# Density of states near the Fermi level and maximum atomic spin moment in a set of crystals of space group P2/m

This section reports calculated values of the density of states near the Fermi level and maximum atomic spin moment for 7 crystals of space group P2/m. All calculations were carried out in FLEUR at the LDA level. The crystal structures had been relaxed with PBE+D3(BJ) beforehand.

```
crystal    DOS within 0.2 eV of the Fermi level (states/eV per atom)  max. spin moment of an atom (μB)
VSnS4                                                          0.509                               0.5
VPtTe2Se2                                                      0.520                               1.2
VGaSe2S2                                                       0.582                               0.0
VInSe4                                                         0.588                               0.0
HfVS4                                                          0.593                               0.7
VPtTe4                                                         0.659                               1.4
VInTe4                                                         0.784                               0.0
```

Comparing the columns for maximum atomic spin moment and density of states near the Fermi level reveals no consistent trend. Separating out the 3 crystals that contain tellurium gives a mean maximum atomic spin moment of 0.9 μB for this subset and 0.3 μB for the others.